### Table of surface energy, band gap, mean nearest-neighbour distance and work function for films that contain tellurium

The table below lists the surface energy, band gap, mean nearest-neighbour distance and work function of 12 films that contain tellurium, which we calculate with PBEsol in the unnamed plane-wave code.

| crystal | crystal structure | film | surface energy (J/m²) | band gap (eV) | mean nearest-neighbour distance (Å) | work function (eV) |
|---|---|---|---|---|---|---|
| Cu3SbTe4(100) | I-42m | 12.1 Å | 0.500 | 0.00 | 2.5324 | 4.874 |
| PtTe(10-10) | NiAs type | 14.6 Å | 0.518 | 0.00 | 2.7658 | 4.684 |
| InPb4Te5(110) | I4/mmm | 6.4 Å | 0.193 | 0.00 | 2.9944 | 4.329 |
| PtTeSe(11-20) | P3m1 | 5.9 Å | 0.861 | 0.00 | 2.5100 | 5.115 |
| Y5AuTe4(001) | I4/m | 6.1 Å | 0.543 | 0.00 | 2.9531 | 3.397 |
| BaMo3Te3(0001) | P6_3/m | 11.4 Å | 0.864 | 0.00 | 2.7915 | 3.347 |
| PdPtTe4(010) | P2_1/c | 13.5 Å | 0.397 | 0.00 | 2.6865 | 4.581 |
| SnTeSe(11-20) | P3m1 | 10.3 Å | 0.379 | 0.00 | 2.7415 | 4.830 |
| La2BiTe(101) | I4_1/amd | 11.6 Å | 0.791 | 0.00 | 3.1361 | 3.354 |
| Ta2NbTe6(010) | C2/m | 3.6 Å | 0.628 | 0.00 | 2.6635 | 4.807 |
| CoTe2(010) | Pnnm | 12.4 Å | 0.474 | 0.00 | 2.4752 | 4.773 |
| ReTeS(001) | F-43m | 5.0 Å | 0.667 | 0.00 | 2.4411 | 4.802 |

The table shows a tendency for mean nearest-neighbour distance to fall where work function rises. One departure is seen for Cu3SbTe4(100), whose work function of 4.874 eV is larger than the 4.802 eV of ReTeS(001), while its mean nearest-neighbour distance of 2.5324 Å is larger than the 2.4411 Å of ReTeS(001). We see the same break for SnTeSe(11-20) compared with CoTe2(010). The work function of SnTeSe(11-20) is larger, at 4.830 eV against 4.773 eV for CoTe2(010), while its mean nearest-neighbour distance is larger, at 2.7415 Å against 2.4752 Å. La2BiTe(101) shows the largest mean nearest-neighbour distance in the table, at 3.1361 Å, while ReTeS(001) has the smallest, at 2.4411 Å.